We calculated the volume per atom and lattice parameter c of 7 crystals of space group P-4m2 that contain arsenic. The method was revPBE+D3(BJ), and the program was CP2K. The results fill the table below. Unlike the other values, the mean atomic mass is fixed by the formula alone.

```
crystal  mean atomic mass (u)  volume per atom (Å³)  c (Å)
Ga2AsP                     61                21.193  5.543
Ga2AsN                     57                16.491  5.083
GaInAs2                    84                25.336  5.911
Ga2SbAs                    84                25.527  5.897
In2AsN                     80                21.456  5.557
In2SbAs                   107                31.453  6.308
In2AsP                     84                26.787  5.982
```

The volume per atom and the lattice parameter c tend to rise together. Where the volume per atom is larger, the lattice parameter c is usually larger too. Not every crystal fits. Ga2SbAs has a larger volume per atom than GaInAs2, 25.527 Å³ against 25.336 Å³. Yet its lattice parameter c is smaller, 5.897 Å against 5.911 Å. At the top for lattice parameter c stands In2SbAs, with 6.308 Å. At the bottom stands Ga2AsN, with 5.083 Å. Split the table in two. The 4 crystals that contain indium average 5.939 Å in lattice parameter c, the rest 5.508 Å.